The table below lists the band gaps of 7 crystals of space group Fm-3m that contain antimony, calculated with PBE in GPAW. All calculations were performed on structures that had been relaxed beforehand with PBEsol. The column for mean atomic mass is computed from the formula of each crystal and is independent of the method used.

```
crystal     mean atomic mass (u)  band gap (eV)
Li3Sb                      35.65          0.725
Sr2CuSbO6                  45.65          0.000
Sr2GaSbO6                  46.27          1.116
Cs2LiSbCl6                 60.72          2.921
ScPb2SbO6                  67.71          2.733
BiSb3                     143.56          0.000
Bi3Sb                     187.17          0.000
```

No clear relation between the band gap and the mean atomic mass can be seen in this table. It should be borne in mind that these calculations do not show whether every crystal listed can be made. Some are known only as hypothetical structures.